Here we look at 6 films with (111) faces that contain fluorine. Their electron affinity and band gap were calculated with r2SCAN in VASP 6.6.1 and are given in the table. Before these calculations, the structures were relaxed with a different method, PBEsol.

| crystal | crystal structure | film | electron affinity (eV) | band gap (eV) |
|---|---|---|---|---|
| CaF2(111) | fluorite | 15.7 Å | 0.851 | 7.664 |
| SrF2(111) | – | 10 Å, F at the surface | 0.869 | 7.283 |
| Sr3H2F4(111) | – | 10 Å, H at the surface | 0.916 | 4.962 |
| CaClF(111) | – | 8 Å, F at the surface | 1.089 | 5.460 |
| Sr3Cl2F4(111) | – | 10 Å, Cl at the surface | 3.034 | 5.966 |
| Si3F(111) | – | 9 Å, H-capped, F at the surface | 5.793 | 1.107 |

The band gap and the electron affinity mostly move in opposite directions here. Not every pair fits. Sr3Cl2F4(111) has a band gap of 5.966 eV and Sr3H2F4(111) one of 4.962 eV, so the band gap of Sr3Cl2F4(111) is larger, but the electron affinity of Sr3Cl2F4(111) is larger: 3.034 eV, compared with 0.916 eV for Sr3H2F4(111). Si3F(111) has the largest electron affinity here, 5.793 eV, while CaF2(111) has the smallest electron affinity, 0.851 eV.